# Computed values of lattice parameter a and lattice parameter b for crystals of space group Pm that contain oxygen

For this report I calculated the lattice parameter a and lattice parameter b of 7 crystals of space group Pm that contain oxygen with revTPSS, using VASP 6.6.1, and the results are collected in the table.

| crystal | a (Å) | b (Å) |
|---|---|---|
| TiTa2WO8 | 4.87 | 2.885 |
| TiV2WO8 | 4.67 | 2.902 |
| TiIr2WO8 | 4.67 | 3.055 |
| Mg3CdO4 | 5.31 | 3.342 |
| CdCu3O4 | 5.23 | 3.416 |
| LaLu2YO6 | 5.70 | 3.634 |
| Mg2ZnCdS2O2 | 5.92 | 3.733 |

As far as I can see, the lattice parameter b tends to be larger where the lattice parameter a is larger, with some exceptions. For TiTa2WO8 and TiIr2WO8, the relation is reversed. The lattice parameter a of TiTa2WO8 is larger (4.87 Å against 4.67 Å), but its lattice parameter b is smaller (2.885 Å against 3.055 Å). For the 3 crystals that contain titanium, I got a mean lattice parameter a of 4.74 Å, compared with 5.54 Å for all other crystals in the table.